# Crystals that contain lead: elastic constant C44 and Debye temperature

The table gives elastic constant C44 and Debye temperature of 15 crystals that contain lead. These are calculated values, obtained with LDA in VASP 6.6.1.

```
crystal	structure	C44 (GPa)	elastic Debye temperature (K)
CsPbBr2Cl	P4/mmm	4	142.9
OsPb	P2_13	23	158.3
CdPbTeSe	R3m	30	189.6
PbSe	rock salt	18	210.6
PbClF	P4/nmm	23	221.8
Pb2SeS	R-3m	55	225.3
PbZrO3	cubic perovskite	65	445.6
BaHf2PbO6	P4/mmm	82	453.1
Ba2ZrPbO6	P4/mmm	76	457.8
BaSn2PbO6	P4/mmm	89	471.1
Sr2ZrPbO6	P4/mmm	62	474.4
Ca2ZrPbO6	P4/mmm	49	488.9
TaAlPb2O6	P4/mmm	112	493.7
PbTiO3	cubic perovskite	104	511.4
SiPbO3	cubic perovskite	219	591.6
```

The trend is positive. Crystals whose elastic constant C44 is higher usually show a higher Debye temperature. Compare BaHf2PbO6 and Ca2ZrPbO6. Elastic constant C44: 82 GPa and 49 GPa. Debye temperature: 453.1 K and 488.9 K. So BaHf2PbO6 has the higher elastic constant C44 but the lower Debye temperature.

Moving down the group in Ca2ZrPbO6 488.9 K, Sr2ZrPbO6 474.4 K, Ba2ZrPbO6 457.8 K, the Debye temperature decreases every time. Grouped by whether they contain oxygen: mean Debye temperature is 487.5 K for the 9 that do and 191.4 K for those that do not. The Debye temperature of SiPbO3 is the highest in the set (591.6 K). The Debye temperature of CsPbBr2Cl is the lowest (142.9 K).

Caveat: a calculated result does not mean the crystal can be made. Some of these crystals exist only on paper.